**Crystals of three elements: shear modulus, bulk modulus and minimum direct gap**

Listed below are 7 crystals of three elements together with their shear modulus, bulk modulus and minimum direct gap, as obtained from calculations with LDA in GPAW 26.7.0. Mean atomic masses are also listed. They follow from the formula of each crystal rather than from the calculations.

```
crystal,structure,mean atomic mass (u),shear modulus (GPa),bulk modulus (GPa),minimum direct gap (eV)
PbTiO3,cubic perovskite,61,104.77,206.0,1.50
SrTiO3,cubic perovskite,37,124.55,201.1,2.18
CaClF,P4/nmm,32,35.91,70.9,5.33
Mg2CdS3,I-4m2,43,18.53,63.8,2.36
Al2CdSe4,I-4,69,21.99,41.1,2.03
CsPbCl3,cubic perovskite,89,10.84,29.7,1.44
Tl2TeCl6,Fm-3m,83,10.90,28.9,2.40
```

The data suggest that shear modulus and bulk modulus are linked, in the sense that a higher bulk modulus is mostly found together with a higher shear modulus. Against this tendency, SrTiO3 has a higher shear modulus than PbTiO3 (124.55 GPa and 104.77 GPa) but a lower bulk modulus (201.1 GPa and 206.0 GPa).